Calculated formation energy and mean nearest-neighbour distance across crystals that contain strontium

Below are 19 crystals that contain strontium. For each one the table gives the formation energy and mean nearest-neighbour distance, as calculated with PET-MAD-S 1.6 in UPET.

```
crystal              formation energy (eV/atom)  mean nearest-neighbour distance (Å)
SrLa (Cmmm)                               0.132                                 3.78
SrIn2 (P6_3/mmc)                         -0.618                                 3.12
SrSnSe2 (Fd-3m)                          -1.357                                 3.07
Sr2MgSb2 (Cmc2_1)                        -1.141                                 3.06
SrMg2Sb2 (P-3m1)                         -0.949                                 2.98
Sr5Al9 (R-3m)                            -0.301                                 2.97
SrPd (Cmcm)                              -0.624                                 2.97
SrAuAs (P6_3/mmc)                        -1.054                                 2.84
SrPd2Sb2 (P4/nmm)                        -0.831                                 2.84
BaSrHf2Pt4Bi4 (R3m)                      -0.855                                 2.80
SrZrPt2Bi2 (R3m)                         -0.893                                 2.80
Sr3Sc2S6 (I4/mmm)                        -2.280                                 2.58
BaSrF4 (P4/mmm)                          -4.235                                 2.56
Sr3Zr3In2N2 (P-4m2)                      -0.672                                 2.55
SrCaF4 (Fd-3m)                           -4.257                                 2.40
SrMgF4 (R-3m)                            -3.902                                 2.18
SrSnN2 (P4/nmm)                          -0.460                                 2.17
SrGeN2 (P4/nmm)                          -0.577                                 2.05
SrSiN2 (P4/nmm)                          -1.114                                 1.98
```

For formation energy, the extremes are SrLa (0.132 eV/atom), with the highest value, and SrCaF4 (-4.257 eV/atom), with the lowest value. No clear pattern connects mean nearest-neighbour distance with formation energy across the table. The 3 crystals that contain fluorine have a mean formation energy of -4.131 eV/atom. The rest average -0.850 eV/atom. A similar mean nearest-neighbour distance does not guarantee a similar formation energy. For BaSrF4 the values are 2.56 Å and -4.235 eV/atom, for Sr3Zr3In2N2 they are 2.55 Å and -0.672 eV/atom. Consider the series SrSiN2 -1.114 eV/atom, SrGeN2 -0.577 eV/atom, SrSnN2 -0.460 eV/atom, where one element moves down its group. Each step raises the formation energy.